The table lists the electron affinity and minimum direct gap of 14 films with (11-20) faces that contain tin, calculated with PBE in CP2K. All structures had first been relaxed with PBEsol.

```json
[
  {"crystal": "SnC(11-20)", "crystal structure": "wurtzite", "film": "3.6 Å, H-capped", "electron affinity (eV)": 1.28, "minimum direct gap (eV)": 4.357},
  {"crystal": "Si3Sn(11-20)", "crystal structure": "P3m1", "film": "8.0 Å, H-capped", "electron affinity (eV)": 3.11, "minimum direct gap (eV)": 2.033},
  {"crystal": "Mg3Zn5Sn2O10(11-20)", "crystal structure": "–", "film": "8 Å, Sn at the surface", "electron affinity (eV)": 3.40, "minimum direct gap (eV)": 2.018},
  {"crystal": "SnPbSeS(11-20)", "crystal structure": "P3m1", "film": "4.1 Å", "electron affinity (eV)": 3.51, "minimum direct gap (eV)": 1.675},
  {"crystal": "SnPb4Se5(11-20)", "crystal structure": "R-3m", "film": "4.3 Å", "electron affinity (eV)": 3.34, "minimum direct gap (eV)": 1.394},
  {"crystal": "SiSn(11-20)", "crystal structure": "P3m1", "film": "8.5 Å, H-capped", "electron affinity (eV)": 3.32, "minimum direct gap (eV)": 1.353},
  {"crystal": "SiGe2Sn(11-20)", "crystal structure": "R3m", "film": "8.2 Å, H-capped", "electron affinity (eV)": 3.49, "minimum direct gap (eV)": 1.220},
  {"crystal": "GeSn2Te2S(11-20)", "crystal structure": "P3m1", "film": "4.2 Å", "electron affinity (eV)": 3.70, "minimum direct gap (eV)": 1.116},
  {"crystal": "CdSnSb2(11-20)", "crystal structure": "R3m", "film": "4.6 Å", "electron affinity (eV)": 4.17, "minimum direct gap (eV)": 0.829},
  {"crystal": "GeSn3C2(11-20)", "crystal structure": "P3m1", "film": "3.8 Å", "electron affinity (eV)": 4.24, "minimum direct gap (eV)": 0.726},
  {"crystal": "Ge4SnTe4Se(11-20)", "crystal structure": "R3m", "film": "4.2 Å", "electron affinity (eV)": 3.89, "minimum direct gap (eV)": 0.653},
  {"crystal": "MgSnAs2(11-20)", "crystal structure": "R3m", "film": "8.6 Å", "electron affinity (eV)": 4.46, "minimum direct gap (eV)": 0.646},
  {"crystal": "Sn2TeSe(11-20)", "crystal structure": "R-3m", "film": "8.6 Å", "electron affinity (eV)": 3.91, "minimum direct gap (eV)": 0.620},
  {"crystal": "GeSnTe2(11-20)", "crystal structure": "R3m", "film": "4.3 Å", "electron affinity (eV)": 3.66, "minimum direct gap (eV)": 0.469}
]
```

At the top of the range in minimum direct gap stood SnC(11-20) with 4.357 eV, and at the bottom GeSnTe2(11-20) with 0.469 eV. A larger minimum direct gap tended to go with a smaller electron affinity. A counterexample was CdSnSb2(11-20) compared with GeSnTe2(11-20). Its minimum direct gap of 0.829 eV exceeded the 0.469 eV of GeSnTe2(11-20), but its electron affinity of 4.17 eV was larger than the 3.66 eV of GeSnTe2(11-20). A further exception appeared when Mg3Zn5Sn2O10(11-20) was compared with SiSn(11-20). Despite the larger minimum direct gap of Mg3Zn5Sn2O10(11-20) (2.018 eV, against 1.353 eV for SiSn(11-20)), the electron affinity of Mg3Zn5Sn2O10(11-20) came out larger: 3.40 eV for Mg3Zn5Sn2O10(11-20) and 3.32 eV for SiSn(11-20). Averaged over the 4 crystals that contain tellurium, the minimum direct gap was 0.715 eV, compared with 1.625 eV for the others.